### Calculated density of states near the Fermi level and Fermi velocity for elemental crystals

The table below lists the density of states near the Fermi level and Fermi velocity of 11 elemental crystals, calculated with PBEsol in FLEUR.

\begin{tabular}{lrrr}
\hline
crystal & structure & DOS within 0.2 eV of the Fermi level (states/eV per atom) & mean Fermi velocity (×10⁵ m/s) \\
\hline
Ga & Cmce & 0.207 & 7.62 \\
Cd & R-3m & 0.336 & 14.26 \\
As & R-3m & 0.423 & 16.02 \\
Tl & bcc & 0.445 & 12.89 \\
In & Pm-3m & 0.525 & 13.58 \\
Bi & Pm-3m & 0.549 & 17.07 \\
Bi & fcc & 0.717 & 12.73 \\
Tc & fcc & 1.083 & 6.98 \\
Ni & I4/mmm & 1.415 & 3.17 \\
V & bcc & 1.710 & 4.09 \\
Sc & fcc & 1.845 & 2.69 \\
\hline
\end{tabular}

Crystals with a higher Fermi velocity tend to have a lower density of states near the Fermi level. The trend does not hold for every pair. Bi (Pm-3m) has the higher Fermi velocity (17.07 ×10⁵ m/s against 7.62 ×10⁵ m/s), yet its density of states near the Fermi level is higher than that of Ga (0.549 states/eV per atom against 0.207 states/eV per atom). Reading down the density of states near the Fermi level column, the highest value is that of Sc, 1.845 states/eV per atom, and the lowest value is that of Ga, 0.207 states/eV per atom.